Calculated maximum zone-centre phonon frequency without LO shift, elastic constant C13 and shear modulus of crystals that contain aluminium

We list 10 crystals that contain aluminium in the table below. Each row shows the maximum zone-centre phonon frequency without LO shift, elastic constant C13 and shear modulus of one crystal. These values were computed with MACE-MPA-0 in MACE 0.3.16.

\begin{tabular}{lrrrr}
\hline
crystal & structure & max. phonon at Γ, no LO shift (cm⁻¹) & C13 (GPa) & shear modulus (GPa) \\
\hline
ZrTa8AlC6 & P-6m2 & 628 & 158 & 91 \\
La2VAlO6 & P4/mmm & 620 & 130 & 86 \\
Al4CuPt3 & R3 & 331 & 125 & 62 \\
TiAlCuAg & P4mm & 296 & 106 & 49 \\
Ca2TaAlO6 & P4/mmm & 774 & 103 & 97 \\
TaAlN2 & P-3m1 & 652 & 101 & 151 \\
CaTiAl2O6 & P4/mmm & 871 & 99 & 115 \\
Y3AlO6 & R3 & 613 & 92 & 68 \\
Al2Ga4SbAs5 & P3m1 & 330 & 35 & 30 \\
CaAlCdSi2 & P3m1 & 271 & 29 & 26 \\
\hline
\end{tabular}

Where the maximum zone-centre phonon frequency without LO shift is higher, the shear modulus is usually higher too. Ca2TaAlO6 and TaAlN2 go against this tendency. The maximum zone-centre phonon frequency without LO shift of Ca2TaAlO6 is higher, at 774 cm⁻¹ against 652 cm⁻¹. Yet its shear modulus is lower, at 97 GPa against 151 GPa. The maximum zone-centre phonon frequency without LO shift ranges from 271 cm⁻¹ for CaAlCdSi2 to 871 cm⁻¹ for CaTiAl2O6. The mean maximum zone-centre phonon frequency without LO shift is 720 cm⁻¹ for the 4 crystals that contain oxygen. It is 418 cm⁻¹ for all other crystals.